**Crystals that contain germanium: calculated density and volume per atom**

For 18 crystals that contain germanium, we calculated the density and volume per atom using PET-MAD-S 1.6 as implemented in UPET, and the results are collected here. We list the mean atomic mass for reference. It follows from the formula.

<table>
<tr><th>crystal</th><th>structure</th><th>density (g/cm³)</th><th>volume per atom (Å³)</th><th>mean atomic mass (u)</th></tr>
<tr><td>Si5Ge3Sn4</td><td>Cm</td><td>4.3</td><td>26.8</td><td>69.43</td></tr>
<tr><td>W2Mo2Si5Ge3</td><td>Pm</td><td>9.1</td><td>13.9</td><td>76.49</td></tr>
<tr><td>GePbB12</td><td>P4/mmm</td><td>4.8</td><td>10.2</td><td>29.25</td></tr>
<tr><td>ZrPt3Si2Ge2</td><td>Pm</td><td>10.7</td><td>17.0</td><td>109.74</td></tr>
<tr><td>SiGe2</td><td>C2/m</td><td>4.4</td><td>21.9</td><td>57.78</td></tr>
<tr><td>GePb2Se3</td><td>P3m1</td><td>7.4</td><td>27.2</td><td>120.66</td></tr>
<tr><td>CdCu2GeTe4</td><td>I-4</td><td>5.9</td><td>28.8</td><td>102.82</td></tr>
<tr><td>Si2Ge2SnPb</td><td>Cm</td><td>5.6</td><td>26.3</td><td>87.89</td></tr>
<tr><td>GePb2Se3</td><td>P-3m1</td><td>7.4</td><td>27.2</td><td>120.66</td></tr>
<tr><td>TiGe</td><td>rock salt</td><td>5.8</td><td>17.1</td><td>60.25</td></tr>
<tr><td>SiGeSn2O8</td><td>P1</td><td>3.6</td><td>17.9</td><td>38.84</td></tr>
<tr><td>VW3Si6Ge2</td><td>Cm</td><td>9.3</td><td>13.6</td><td>76.35</td></tr>
<tr><td>Ge2Sb2Te5</td><td>P-1</td><td>6.0</td><td>31.7</td><td>114.09</td></tr>
<tr><td>Nb2GeSe</td><td>Imm2</td><td>7.9</td><td>17.7</td><td>84.35</td></tr>
<tr><td>BaSiGe</td><td>I4_1md</td><td>4.9</td><td>26.9</td><td>79.35</td></tr>
<tr><td>Si3Ge5Sn2</td><td>R3m</td><td>4.7</td><td>24.2</td><td>68.48</td></tr>
<tr><td>SiGe</td><td>P-3m1</td><td>3.9</td><td>21.4</td><td>50.36</td></tr>
<tr><td>Mg2GeSnAs4</td><td>I-4</td><td>4.3</td><td>26.3</td><td>67.45</td></tr>
</table>

The density and the mean atomic mass broadly rise together: where the density is higher, the mean atomic mass is mostly higher. Compare VW3Si6Ge2 and CdCu2GeTe4: the density is higher for VW3Si6Ge2 (9.3 g/cm³ against 5.9 g/cm³), while the mean atomic mass of VW3Si6Ge2 is lower (76.35 u against 102.82 u). The lower density of CdCu2GeTe4 compared with VW3Si6Ge2 follows from its volume per atom of 28.8 Å³ against 13.6 Å³, which outweighs its heavier atoms. At the two ends of the density range sit ZrPt3Si2Ge2, with 10.7 g/cm³, and SiGeSn2O8, with 3.6 g/cm³. The 5 crystals that contain tin have a mean density of 4.5 g/cm³, compared with 6.7 g/cm³ for the rest. A similar density does not mean a similar mean atomic mass: CdCu2GeTe4 and TiGe have 5.9 g/cm³ and 5.8 g/cm³, but 102.82 u and 60.25 u.